**Table of minimum direct gaps for crystals that contain oxygen**

In this experiment 13 crystals that contain oxygen were calculated with PBE in PySCF 2.15.1, and their minimum direct gaps are set out below. The structures used here come from an earlier relaxation carried out with r2SCAN. Only the mean atomic mass is not a computed value. It is given by the formula of each crystal.

| crystal | structure | mean atomic mass (u) | minimum direct gap (eV) |
|---|---|---|---|
| BaSr2Sn3O6 | C2 | 63.7 | 0.2 |
| SrSn2PbO6 | Fm-3m | 62.8 | 1.2 |
| ZrTi2Pb3O9 | P4/mmm | 63.5 | 1.5 |
| LaSc2BiO6 | P4/mmm | 53.4 | 1.9 |
| LuNbO4 | P-4m2 | 55.3 | 1.9 |
| LaNbO4 | P-4m2 | 49.3 | 2.1 |
| Sr3ZrTi2O9 | P4/mmm | 39.6 | 2.1 |
| ScNbO4 | P-4m2 | 33.6 | 2.1 |
| LaYSc2O6 | P4/mmm | 41.4 | 2.5 |
| LaLuSc2O6 | P-3m1 | 50.0 | 3.1 |
| LaYSc2O6 | P-3m1 | 41.4 | 3.2 |
| Hf2SiSnO8 | I-4m2 | 52.6 | 3.7 |
| Li2O | antifluorite | 10.0 | 5.4 |

Sorting the table by minimum direct gap shows the mean atomic mass decreasing for the most part. A departure from this is found for Hf2SiSnO8 and Sr3ZrTi2O9. Although the minimum direct gap of Hf2SiSnO8 is larger (3.7 eV versus 2.1 eV), its mean atomic mass is higher (52.6 u versus 39.6 u).